**Computed band gap, formation energy and effective electron mass of crystals of space group P4/mmm that contain oxygen**

For 8 crystals of space group P4/mmm that contain oxygen, the band gap, formation energy and effective electron mass given here come from PBE calculations run in VASP. Unlike the other columns, the mean atomic mass follows directly from the formula.

| crystal | band gap (eV) | formation energy (eV/atom) | electron mass (mₑ) | mean atomic mass (u) |
|---|---|---|---|---|
| Sr2GaAgO4 | 1.38 | −1.98 | 0.3 | 52.1 |
| RbYHf2O6 | 3.02 | −3.17 | 0.5 | 62.7 |
| CsLaNb2O7 | 1.62 | −2.88 | 0.5 | 51.8 |
| BaCaTi2O6 | 1.77 | −3.09 | 0.6 | 36.9 |
| LiSn2BiO6 | 1.56 | −1.37 | 0.4 | 54.9 |
| Sr3Zr2PbO9 | 1.11 | −2.72 | 0.3 | 53.1 |
| LaSc2BiO6 | 1.76 | −2.70 | 0.9 | 53.4 |
| NaSr2Ta3O10 | 2.14 | −2.87 | 0.4 | 56.3 |

Where the band gap is larger, the formation energy is mostly lower. Compare LiSn2BiO6 with Sr3Zr2PbO9: the band gap is 1.56 eV against 1.11 eV, while the formation energy is −1.37 eV/atom against −2.72 eV/atom, so the formation energy of LiSn2BiO6 is higher despite its larger band gap. RbYHf2O6 has the largest band gap in the table (3.02 eV), and Sr3Zr2PbO9 has the smallest band gap (1.11 eV). The band gaps here come from PBE, which usually gives smaller values than measurement.